Each row is one of 11 films with (001) faces that contain molybdenum. The columns give surface energy and mean nearest-neighbour distance. Every value was calculated with SevenNet-0, using SevenNet 0.13.0.

| crystal | crystal structure | film | surface energy (J/m²) | mean nearest-neighbour distance (Å) |
|---|---|---|---|---|
| MoSiGe(001) | Cmcm | 11.6 Å | 0.898 | 2.5618 |
| HfMoSi(001) | Pnma | 4.1 Å | 2.333 | 2.5648 |
| CrMoSi2(001) | P2_1 | 9.4 Å | 1.694 | 2.4718 |
| FeMo2(001) | Fmmm | 12.9 Å | 2.711 | 2.5070 |
| W2MoSiGe5(001) | C2 | 6.7 Å | 0.869 | 2.5839 |
| WMo2Si6(001) | C222 | 19.8 Å | 0.937 | 2.5341 |
| WMo2(001) | Fmmm | 6.7 Å | 2.821 | 2.7005 |
| GaMo4S8(001) | F-43m | 14.5 Å | 0.345 | 2.3414 |
| MoSi2(001) | I4/mmm | 15.6 Å | 1.181 | 2.5758 |
| Cr2MoGe6(001) | C222 | 6.7 Å | 0.963 | 2.6313 |
| Fe2MoB4(001) | Immm | 12.5 Å | 2.287 | 1.9455 |

No clear trend links the surface energy to the mean nearest-neighbour distance here. The surface energy spans from 0.345 J/m² for GaMo4S8(001) to 2.821 J/m² for WMo2(001).